Static permittivity, density, volume per atom and minimum optical phonon frequency of crystals that contain germanium

The table lists 10 crystals that contain germanium together with their static permittivity, density, volume per atom and minimum optical phonon frequency, as calculated with LDA in VASP 6.6.1.

| crystal | structure | static relative permittivity | density (g/cm³) | volume per atom (Å³) | min. optical phonon at Γ (cm⁻¹) |
|---|---|---|---|---|---|
| SrLi2GeS4 | I-42m | 9.5 | 3.19 | 19.7 | 105.74 |
| GeS2 | I-42d | 10.0 | 3.45 | 22.0 | 92.34 |
| SiGeSe2S2 | C2 | 10.1 | 3.85 | 23.2 | 57.64 |
| GeO2 | P3_221 | 6.5 | 4.48 | 12.9 | 121.07 |
| Mg2SiGeO6 | R3 | 9.6 | 4.50 | 9.1 | 251.84 |
| SiGeSnN4 | P2_1/m | 10.7 | 5.11 | 12.8 | 83.20 |
| SiGeO4 | I4_1md | 11.8 | 5.39 | 8.5 | 188.72 |
| SiGeO4 | Cmmm | 11.5 | 5.40 | 8.4 | 182.71 |
| ZrGe3O8 | P2/m | 17.1 | 6.03 | 10.0 | 132.05 |
| ZrPtGe | half-Heusler | 20.5 | 10.50 | 18.9 | 180.20 |

ZrPtGe comes out on top for static permittivity with 20.5, while GeO2 sits at the bottom with 6.5. As a rough rule here, the higher the static permittivity, the higher the density. A case that breaks the pattern is GeS2 next to GeO2. Its static permittivity is higher, 10.0 compared with 6.5, and still its density is lower, 3.45 g/cm³ compared with 4.48 g/cm³.